For 11 crystals that contain barium, the table gives the volume per atom and band gap as calculated with LDA. The calculations were run in Quantum ESPRESSO. The mean atomic mass follows from the formula of each crystal, so it is known before any calculation is run.

```json
[
  {"crystal": "BaB6", "structure": "Pm-3m", "volume per atom (Å³)": 10.708, "mean atomic mass (u)": 29, "band gap (eV)": 0.00},
  {"crystal": "Ba2ScTaO6", "structure": "P4/mmm", "volume per atom (Å³)": 13.482, "mean atomic mass (u)": 60, "band gap (eV)": 1.02},
  {"crystal": "Ba2ScSbS6", "structure": "Fm-3m", "volume per atom (Å³)": 23.588, "mean atomic mass (u)": 63, "band gap (eV)": 0.00},
  {"crystal": "BaBeTe2", "structure": "P3m1", "volume per atom (Å³)": 33.831, "mean atomic mass (u)": 100, "band gap (eV)": 0.76},
  {"crystal": "BaGaSiH", "structure": "P3m1", "volume per atom (Å³)": 19.391, "mean atomic mass (u)": 59, "band gap (eV)": 0.40},
  {"crystal": "Ba3SrO4", "structure": "Pm-3m", "volume per atom (Å³)": 19.435, "mean atomic mass (u)": 70, "band gap (eV)": 1.83},
  {"crystal": "BaSrMo2O8", "structure": "I-4", "volume per atom (Å³)": 14.754, "mean atomic mass (u)": 45, "band gap (eV)": 3.82},
  {"crystal": "BaWO4", "structure": "I4_1/a", "volume per atom (Å³)": 15.902, "mean atomic mass (u)": 64, "band gap (eV)": 4.63},
  {"crystal": "BaPd5", "structure": "P6/mmm", "volume per atom (Å³)": 18.252, "mean atomic mass (u)": 112, "band gap (eV)": 0.00},
  {"crystal": "BaO2", "structure": "I4/mmm", "volume per atom (Å³)": 15.708, "mean atomic mass (u)": 56, "band gap (eV)": 1.98},
  {"crystal": "Ba8Bi4NF", "structure": "C2/m", "volume per atom (Å³)": 36.048, "mean atomic mass (u)": 141, "band gap (eV)": 0.25}
]
```

There is no clear connection here between the volume per atom and the band gap. The crystals BaWO4 and BaO2 have nearly the same volume per atom, 15.902 Å³ and 15.708 Å³, but clearly different values of the band gap, 4.63 eV and 1.98 eV.

Calculations with LDA generally give band gaps that are smaller than the measured ones.